This covers 8 films that contain sulfur. For each one the table gives surface energy and mean nearest-neighbour distance, calculated with PET-MAD-S 1.6 in UPET 0.3.1.

| crystal | crystal structure | film | surface energy (J/m²) | mean nearest-neighbour distance (Å) |
|---|---|---|---|---|
| Na2Bi2TeS3(010) | Cm | 6.3 Å | 0.57 | 2.6419 |
| MgCdS2(11-20) | P3m1 | 8.2 Å | 0.52 | 2.4205 |
| Zn3Hg2SeS4(11-20) | R3m | 5.9 Å | 0.35 | 2.3491 |
| NaS(11-20) | P6_3/mmc | 11.2 Å | 0.49 | 2.4715 |
| CuSbS2(010) | Pnma | 5.7 Å | 0.37 | 2.2800 |
| AlCuS2(110) | I-42d | 7.5 Å | 0.61 | 2.2155 |
| Cd2SeS(11-20) | P3m1 | 8.6 Å | 0.35 | 2.5198 |
| Hf3S4(001) | C2/m | 16.9 Å | 0.56 | 2.5389 |

Surface energy and mean nearest-neighbour distance don't seem related here. Neither one tells you much about the other.